## Formation energy and volume per atom of crystals of three elements

The entries in the table are the formation energy and volume per atom of 20 crystals of three elements, computed with RPBE in SIESTA 5.4.2.

| crystal | formation energy (eV/atom) | volume per atom (Å³) |
|---|---|---|
| TlNiF3 (cubic perovskite) | -1.876 | 14.84 |
| Mg3In3Ge2 (Pm) | -0.037 | 24.11 |
| MgGeN2 (P3m1) | -0.313 | 12.91 |
| WMoSi4 (C2/m) | -0.370 | 13.79 |
| PdPtF8 (C2) | -1.315 | 13.74 |
| ZnGeN2 (P3m1) | 0.019 | 12.47 |
| Li2AgSn (F-43m) | -0.339 | 18.75 |
| MgIn2S4 (spinel) | -0.811 | 24.13 |
| Co6WMo (P-6m2) | -0.026 | 11.82 |
| WMoN2 (Pmm2) | -0.228 | 10.46 |
| ZnCdO2 (R-3m) | -1.249 | 12.06 |
| Ta2SiGe3 (Amm2) | -0.147 | 16.51 |
| Sc2GeTe4 (Cmme) | -0.809 | 30.89 |
| NiAs2Se6 (P-31m) | 0.149 | 23.24 |
| Hf3NbN4 (R-3m) | -1.568 | 11.74 |
| BaGa4Ag3 (P4/mmm) | -0.192 | 24.23 |
| Sc3In2N5 (C2/m) | -1.006 | 12.47 |
| Ba3In2Sb4 (C2/m) | -0.817 | 39.21 |
| Re2MoO9 (P4/mmm) | -1.747 | 13.76 |
| V2SiGe3 (Amm2) | -0.114 | 14.83 |

For these crystals, the formation energy and the volume per atom appear to be unrelated. With -0.811 eV/atom and -0.817 eV/atom, MgIn2S4 and Ba3In2Sb4 are close in formation energy, yet their volume per atom is 24.13 Å³ and 39.21 Å³ respectively.